**Calculated ionisation energy, band gap and surface energy of films with (10-10) faces that contain bromine**

Calculations with r2SCAN, carried out in VASP 6.6.1, provide the ionisation energy, band gap and surface energy of the 7 films with (10-10) faces that contain bromine listed below.

```
crystal            crystal structure    film  ionisation energy (eV)  band gap (eV)  surface energy (J/m²)
CsCaBr3(10-10)              P6_3/mmc  13.4 Å                     6.4          4.932                   0.08
CsCdBr3(10-10)              P6_3/mmc  13.2 Å                     6.1          3.726                   0.10
Cs2MgCdBr6(10-10)              P-3m1   6.6 Å                     6.1          4.178                   0.10
Mg4PBr5(10-10)                 P-62m   6.8 Å                     5.9          3.123                   0.14
KAgBr2(10-10)                  P-3m1  11.0 Å                     5.7          2.686                   0.16
Cs3BrCl2(10-10)                P-3m1   8.6 Å                     5.4          4.161                   0.29
Cs2ScCoBr6(10-10)              P-3m1   6.6 Å                     3.4          1.083                   0.12
```

A tendency is apparent: where the band gap is larger, the ionisation energy is usually higher as well. The tendency is not followed by Cs3BrCl2(10-10) and Mg4PBr5(10-10). Here Cs3BrCl2(10-10) has the larger band gap, 4.161 eV compared with 3.123 eV, while its ionisation energy of 5.4 eV is lower than the value of 5.9 eV for Mg4PBr5(10-10). Of the crystals in the table, CsCaBr3(10-10) has the largest band gap, at 4.932 eV, and Cs2ScCoBr6(10-10) has the smallest, at 1.083 eV.